## Results for crystals that contain tin: band gaps

VASP 6.6.1 was used to calculate band gaps at the mBJ level for 14 crystals that contain tin, and the table reports the values obtained. Structures used in these calculations had been relaxed with PBEsol. The mean atomic mass follows from the chemical formula and is therefore not an output of the calculations.

```
crystal	mean atomic mass (u)	band gap (eV)
SnPb2Se3 (I4/mmm)	128.3	0.299
Rb2SnI6 (Fm-3m)	116.8	0.554
MgSnSe2 (Pm)	75.2	1.520
SnPbO3 (cubic perovskite)	74.8	3.198
MgSnBi2O6 (P4/mmm)	65.7	1.275
Cd2SnO4 (Imma)	58.2	2.281
GeSnC2 (P-4m2)	53.8	2.049
Sr2ZrSnO6 (Amm2)	48.1	4.150
SiSn3O8 (Cmmm)	42.7	2.822
Cu2GeSnO6 (R3)	41.4	0.000
Zn2SiSnO6 (R3)	37.4	4.225
ZrTi2SnO8 (I-4)	36.1	3.625
SiGeSnO6 (P2)	35.0	5.144
Mg2SiSnN4 (I-4)	31.4	3.287
```

The largest band gap in the table belongs to SiGeSnO6 (5.144 eV), the smallest to Cu2GeSnO6 (0.000 eV). Crystals with a higher mean atomic mass mostly have a smaller band gap. Compare SnPbO3 (mean atomic mass 74.8 u, band gap 3.198 eV) with Cu2GeSnO6 (mean atomic mass 41.4 u, band gap 0.000 eV). Here the crystal with the higher mean atomic mass has the larger band gap. Of the crystals in the table, 4 contain silicon. Their mean band gap is 3.869 eV, compared with 1.895 eV for the others.